I computed the maximum zone-centre phonon frequency without LO shift, mean nearest-neighbour distance and density of states near the Fermi level for 7 crystals of the CsCl type that contain gold with PBE, using Quantum ESPRESSO 7.5, and collect the results in the following table.

| crystal | max. phonon at Γ, no LO shift (cm⁻¹) | mean nearest-neighbour distance (Å) | DOS within 0.2 eV of the Fermi level (states/eV per atom) |
|---|---|---|---|
| LiAu | 324.0 | 2.708 | 0.24 |
| AuPd | 163.4 | 2.787 | 0.69 |
| MgAu | 190.4 | 2.860 | 0.28 |
| CdAu | 108.7 | 2.935 | 0.25 |
| BeAu | 254.3 | 2.565 | 0.24 |
| YAu | 96.6 | 3.120 | 0.61 |
| MnAu | 162.4 | 2.786 | 0.56 |

- The maximum zone-centre phonon frequency without LO shift and the mean nearest-neighbour distance tend to move in opposite directions: where the maximum zone-centre phonon frequency without LO shift is higher, the mean nearest-neighbour distance is mostly smaller.
- The tendency does not hold for MgAu and MnAu: although the maximum zone-centre phonon frequency without LO shift of MgAu (190.4 cm⁻¹) is higher than that of MnAu (162.4 cm⁻¹), the mean nearest-neighbour distance of MgAu (2.860 Å) is larger than that of MnAu (2.786 Å).
- Among these crystals, the maximum zone-centre phonon frequency without LO shift of LiAu is highest, at 324.0 cm⁻¹, while that of YAu is lowest, at 96.6 cm⁻¹.